Crystals that contain aluminium: effective electron mass and mean nearest-neighbour distance

The following table covers 16 crystals that contain aluminium. Their effective electron mass and mean nearest-neighbour distance are not measured values but results of HSE06 calculations that I carried out with VASP 6.6.1.

\begin{tabular}{lrrr}
\hline
crystal & structure & electron mass (mₑ) & mean nearest-neighbour distance (Å) \\
\hline
Ba2TaAlO6 & Fm-3m & 0.841 & 2.145 \\
AlCuO2 & R-3m & 0.676 & 1.877 \\
Al2TeS2 & I4\_1md & 0.502 & 2.335 \\
Al3BP4 & Amm2 & 0.489 & 2.180 \\
LaLuAl2O6 & P4/mmm & 0.454 & 2.000 \\
Al6SbAs4P & P3m1 & 0.384 & 2.458 \\
Al2GeSe & I-42d & 0.328 & 2.462 \\
Al2Ag2SO3 & C2 & 0.300 & 1.987 \\
AlAgTe2 & P3m1 & 0.222 & 2.758 \\
AlGa3Ag4S8 & C2 & 0.204 & 2.349 \\
NaAl2AgSe4 & I-4 & 0.196 & 2.484 \\
GaAlAs2 & P3m1 & 0.132 & 2.454 \\
Al2SbAs & P3m1 & 0.131 & 2.520 \\
AlCdCuHgSe4 & I-4 & 0.112 & 2.475 \\
AlGa2Cd3As3Se3 & Cm & 0.083 & 2.500 \\
AlHgSbSe & R3m & 0.068 & 2.547 \\
\hline
\end{tabular}

The table shows a general trend of smaller mean nearest-neighbour distances in crystals with larger effective electron masses. The tendency does not hold for AlAgTe2 and AlCdCuHgSe4. The effective electron mass is 0.222 mₑ for AlAgTe2 and 0.112 mₑ for AlCdCuHgSe4, so it is larger for AlAgTe2, whereas the mean nearest-neighbour distance of AlAgTe2 (2.758 Å) is larger than that of AlCdCuHgSe4 (2.475 Å). The effective electron mass ranges from 0.068 mₑ for AlHgSbSe to 0.841 mₑ for Ba2TaAlO6.